## Mean nearest-neighbour distance, minimum direct gap and density of crystals that contain mercury

This table gives mean nearest-neighbour distance, minimum direct gap and density for 11 crystals that contain mercury. Calculations done in the unnamed plane-wave code at the r2SCAN+rVV10 level. Mean atomic mass is not a calculated result. It follows from the formula.

```
crystal     structure  mean nearest-neighbour distance (Å)  mean atomic mass (u)  minimum direct gap (eV)  density (g/cm³)
HgSO4           F-43m                                1.587                  49.4                      2.5              3.3
Cd2Hg2SeS3        R3m                                2.552                 100.1                      0.3              6.4
HgSO4          Pmn2_1                                1.611                  49.4                      2.5              6.5
HgPbS2           P3m1                                2.616                 118.0                      1.1              6.6
Cd3Hg2Te5         R3m                                2.822                 137.6                      0.3              6.6
Hg2Pb2SeS3        R3m                                2.647                 123.8                      1.0              6.7
HgPbSe2          P3m1                                2.724                 141.4                      0.9              7.0
Zn2HgTe3           P1                                2.669                 119.0                      0.7              7.3
HgSnPb4S6       P-3m1                                2.898                 111.7                      0.5              7.5
HgPbS2         I4/mcm                                2.738                 118.0                      0.4              8.7
HgSe           P3_221                                2.524                 139.8                      1.1              8.9
```

Crystals with a larger minimum direct gap mostly have a smaller mean nearest-neighbour distance. Not without exceptions. HgPbSe2 and Cd2Hg2SeS3 go against this. Minimum direct gap: 0.9 eV for HgPbSe2, 0.3 eV for Cd2Hg2SeS3. Mean nearest-neighbour distance: 2.724 Å for HgPbSe2, 2.552 Å for Cd2Hg2SeS3. So HgPbSe2 has the larger minimum direct gap but the larger mean nearest-neighbour distance.